### Survey of density and volume per atom across crystals of space group Pm that contain phosphorus

The table below lists the density and volume per atom of 11 crystals of space group Pm that contain phosphorus, calculated with GFN1-xTB in tblite 0.8.0. It should be added that the mean atomic mass follows from the formula alone and is not an outcome of the calculations.

| crystal | density (g/cm³) | volume per atom (Å³) | mean atomic mass (u) |
|---|---|---|---|
| In8As3P5 | 4.97 | 27.089 | 81.14 |
| Ga4As2PN | 4.74 | 20.766 | 59.21 |
| AlGa3As3P | 4.43 | 23.035 | 61.49 |
| AlGaIn2AsP3 | 4.25 | 24.162 | 61.77 |
| Ga8As3P5 | 4.23 | 23.003 | 58.59 |
| Ga3InP4 | 4.01 | 23.159 | 55.99 |
| Al2In2AsP3 | 3.93 | 23.866 | 56.43 |
| Al4Ga4SbP7 | 3.34 | 22.529 | 45.34 |
| Al8As3P5 | 2.89 | 21.420 | 37.22 |
| Al7Ga2InP10 | 2.83 | 22.090 | 37.64 |
| Al8GaInP10 | 2.67 | 22.109 | 35.51 |

On the whole, a higher mean atomic mass is accompanied by a higher density. AlGaIn2AsP3 and Ga4As2PN go against this tendency. AlGaIn2AsP3 has the higher mean atomic mass of the two (61.77 u against 59.21 u). Yet its density is lower: 4.25 g/cm³ against 4.74 g/cm³. Of the two, AlGaIn2AsP3 is less dense even though its atoms are heavier. The reason is the volume per atom, 24.162 Å³ for AlGaIn2AsP3 and 20.766 Å³ for Ga4As2PN. With a density of 4.97 g/cm³, In8As3P5 stands at the top of the set. Al8GaInP10 stands at the bottom, with 2.67 g/cm³. Along the series Al8As3P5 2.89 g/cm³, Ga8As3P5 4.23 g/cm³, In8As3P5 4.97 g/cm³, in which one element moves down a group of the periodic table, the density rises at each step.